## Table of surface energy and mean nearest-neighbour distance for films with (11-20) faces

Below are the surface energy and mean nearest-neighbour distance of 11 films with (11-20) faces, all calculated with PET-OMat-S in UPET 0.3.1.

```
crystal          crystal structure    film  surface energy (J/m²)  mean nearest-neighbour distance (Å)
Hg5Te2S3(11-20)                R3m   6.6 Å                  0.093                                 2.59
MgSiAs2(11-20)                P3m1  10.1 Å                  0.247                                 2.39
Zn3Cd2S5(11-20)                R3m   7.9 Å                  0.301                                 2.36
InAgSe2(11-20)                R-3m   9.9 Å                  0.438                                 2.70
Ga4InAs5(11-20)                R3m   6.1 Å                  0.531                                 2.50
Cu3Au(11-20)                  R-3m   4.0 Å                  1.319                                 2.50
FeCo(11-20)                WC type   4.8 Å                  2.333                                 2.33
ZrTiC2(11-20)                 R-3m   6.4 Å                  2.953                                 2.07
TiTaC(11-20)                   R3m   4.6 Å                  2.981                                 2.06
TaNbC(11-20)                  P3m1   6.2 Å                  3.104                                 2.12
MoC(11-20)                 WC type   7.2 Å                  3.457                                 2.11
```

Of all the crystals here, InAgSe2(11-20) has the largest mean nearest-neighbour distance (2.70 Å) and TiTaC(11-20) the smallest (2.06 Å). Broadly speaking, a crystal with a larger mean nearest-neighbour distance has a lower surface energy, but the pattern is not strict. Cu3Au(11-20) and Zn3Cd2S5(11-20) go the other way. The mean nearest-neighbour distance is 2.50 Å for Cu3Au(11-20) and 2.36 Å for Zn3Cd2S5(11-20), so larger for Cu3Au(11-20), but the surface energy of Cu3Au(11-20) is higher, 1.319 J/m² against 0.301 J/m².